Computed Fermi velocity and density of states near the Fermi level for a set of crystals that contain copper

The table below collects the calculated Fermi velocity and density of states near the Fermi level of 9 crystals that contain copper, obtained with LDA in Elk. Before these calculations, the structures were relaxed with another method, PBE. The mean atomic mass in the table is not a result of the calculations but follows from the formula.

| crystal | mean atomic mass (u) | mean Fermi velocity (×10⁵ m/s) | DOS within 0.2 eV of the Fermi level (states/eV per atom) |
|---|---|---|---|
| Al2Cu (Immm) | 39 | 10.9 | 0.345 |
| Al2NiCu (P4mm) | 44 | 6.8 | 0.309 |
| AlCu3 (Fm-3m) | 54 | 11.7 | 0.274 |
| GaNiCuPd (F-43m) | 75 | 5.5 | 0.544 |
| Zn2CuAg (P4/mmm) | 76 | 12.0 | 0.256 |
| HfAlCu2 (P4mm) | 83 | 4.6 | 0.522 |
| NiCuAgSn (F-43m) | 87 | 7.9 | 0.418 |
| CuW (CsCl type) | 124 | 3.9 | 1.138 |
| CuAu (WC type) | 130 | 11.0 | 0.309 |

Crystals with a higher Fermi velocity mostly have a lower density of states near the Fermi level. For Al2Cu, the Fermi velocity of 10.9 ×10⁵ m/s exceeds the 6.8 ×10⁵ m/s of Al2NiCu, yet its density of states near the Fermi level is higher, 0.345 states/eV per atom against 0.309 states/eV per atom, contrary to the trend. The density of states near the Fermi level ranges from 0.256 states/eV per atom for Zn2CuAg to 1.138 states/eV per atom for CuW.